Below, 12 crystals of space group I4/mmm are compared by their density of states near the Fermi level and lattice parameter a. Every entry is a calculated result, obtained with RPBE in GPAW 26.7.0.

| crystal | DOS within 0.2 eV of the Fermi level (states/eV per atom) | a (Å) |
|---|---|---|
| LaRu2P2 | 0.56 | 4.066 |
| BaRu2P2 | 0.35 | 4.085 |
| SrPd2As2 | 0.42 | 4.494 |
| LaPd2As2 | 0.35 | 4.385 |
| LaNi2P2 | 0.42 | 4.036 |
| CaPd2As2 | 0.40 | 4.409 |
| LiAl3 | 0.35 | 4.066 |
| LaPd2Si2 | 0.52 | 4.341 |
| BaPd2As2 | 0.48 | 4.575 |
| Cr2Al | 0.90 | 2.979 |
| MoGe2 | 0.26 | 3.351 |
| LaMn2Si2 | 0.64 | 4.044 |

There is no discernible relation between the density of states near the Fermi level and the lattice parameter a in these data. In the sequence CaPd2As2 0.40 states/eV per atom, SrPd2As2 0.42 states/eV per atom, BaPd2As2 0.48 states/eV per atom, each replacement down the group raises the density of states near the Fermi level. The density of states near the Fermi level ranges from 0.26 states/eV per atom for MoGe2 to 0.90 states/eV per atom for Cr2Al.